We report calculated mean nearest-neighbour distance, elastic constant C33, shear modulus and transverse speed of sound for 10 crystals that contain indium. Calculations used MACE-MPA-0+D3(BJ) in MACE 0.3.16.

| crystal | mean nearest-neighbour distance (Å) | C33 (GPa) | shear modulus (GPa) | transverse speed of sound (km/s) |
|---|---|---|---|---|
| Sc2GaInO6 (R3) | 2.0221 | 240.2 | 73.5 | 3.71 |
| AlInCdO4 (R3m) | 2.0045 | 289.4 | 39.0 | 2.53 |
| InP (wurtzite) | 2.5603 | 119.7 | 27.9 | 2.44 |
| AlInCu2O4 (P-3m1) | 1.9051 | 416.1 | 42.4 | 2.71 |
| LaIn2PO6 (P-3m1) | 2.1735 | 156.9 | 38.8 | 2.60 |
| Ga2InCuO4 (P-6m2) | 1.9848 | 357.1 | 61.7 | 3.07 |
| Al4InSb4P (I-4) | 2.5306 | 78.2 | 25.4 | 2.39 |
| AlInO3 (R3c) | 1.9366 | 228.7 | 95.7 | 3.96 |
| GaInCdSe4 (I-4) | 2.4982 | 52.5 | 18.2 | 1.84 |
| GaInO3 (R3c) | 1.9872 | 235.2 | 74.8 | 3.30 |

Among the listed crystals, mean nearest-neighbour distance is largest for InP (2.5603 Å) and smallest for AlInCu2O4 (1.9051 Å). The data show a general trend of elastic constant C33 falling with increasing mean nearest-neighbour distance. For AlInCdO4 and AlInO3 the trend does not hold: AlInCdO4 has the larger mean nearest-neighbour distance (2.0045 Å, 1.9366 Å for AlInO3), and its elastic constant C33 of 289.4 GPa is higher than the 228.7 GPa of AlInO3.